## Volume per atom and density across crystals of space group P4/mmm

For this table we took 12 crystals of space group P4/mmm and ran PET-OMat-S calculations in UPET to get their volume per atom and density. The mean atomic mass column came from the formulas, not from the calculations.

```
crystal     mean atomic mass (u)  volume per atom (Å³)  density (g/cm³)
Ni3Pt                      92.79                 12.12             12.7
NbCo2Pt                   101.46                 13.42             12.6
AlCo2W                     82.17                 12.74             10.7
Co7Cu                      59.51                 10.98              9.0
NiCuO2                     38.56                  9.47              6.8
TiPbSO2                    63.83                 15.75              6.7
Ti2FeCo                    52.63                 13.05              6.7
Y2CoAg                     86.15                 21.45              6.7
LiSbTe2                    95.97                 28.56              5.6
Ni2PdRuSi8                 45.80                 14.41              5.3
SrNb2O6                    41.05                 14.32              4.8
BaNa2NCl                   46.55                 24.94              3.1
```

We saw density run against volume per atom in the main, so that a larger volume per atom usually went with a lower density. One exception was NbCo2Pt against NiCuO2. NbCo2Pt had the larger volume per atom (13.42 Å³ against 9.47 Å³), yet its density was higher, 12.6 g/cm³ against 6.8 g/cm³. The higher density of NbCo2Pt over NiCuO2 came entirely from mass. Its atoms averaged 101.46 u, against 38.56 u for NiCuO2, which more than made up for the larger volume per atom. Another case like that was Y2CoAg versus SrNb2O6. The volume per atom of Y2CoAg came out at 21.45 Å³ and that of SrNb2O6 at 14.32 Å³, so Y2CoAg was ahead there, but the density of Y2CoAg was higher at 6.7 g/cm³, compared with 4.8 g/cm³ for SrNb2O6. Y2CoAg took up more room per atom than SrNb2O6, yet it came out denser. That was because its mean atomic mass was higher: 86.15 u compared with 41.05 u. For volume per atom, the range ran from 9.47 Å³ for NiCuO2 up to 28.56 Å³ for LiSbTe2.